Here we look at 15 crystals of three elements. Their maximum zone-centre phonon frequency without LO shift and minimum optical phonon frequency were calculated with PBE in GPAW 26.7.0 and are given in the table.

| crystal | max. phonon at Γ, no LO shift (cm⁻¹) | min. optical phonon at Γ (cm⁻¹) |
|---|---|---|
| KClO4 (F-43m) | 1047.86 | -88.5 |
| TiWO4 (Cmmm) | 657.72 | 147.8 |
| In2CS (P3m1) | 512.83 | 66.2 |
| CsReS4 (I4_1/amd) | 495.91 | -30.2 |
| SrCaO2 (P-6m2) | 480.13 | 135.6 |
| FeNiSi2 (P2_1) | 448.79 | 164.7 |
| Ca3ZnF8 (Cmmm) | 392.73 | -64.1 |
| Ga2SeS2 (Imm2) | 330.57 | 43.6 |
| CoMoSi (half-Heusler) | 320.54 | 261.8 |
| AgAsS2 (R-3m) | 254.71 | -37.6 |
| NaBiS2 (P4/mmm) | 251.94 | -179.7 |
| MgHfAs2 (I-42d) | 237.15 | 58.6 |
| Cd2AsF (P-6m2) | 228.37 | -39.0 |
| GaInSb2 (P3m1) | 197.25 | 32.9 |
| Ba2AgSb (Heusler) | 86.75 | 56.0 |

We see no clear link between the maximum zone-centre phonon frequency without LO shift and the minimum optical phonon frequency among these crystals.

The table uses negative numbers for imaginary phonon frequencies. So wherever a negative frequency shows up, we can conclude that the structure is not stable in this form.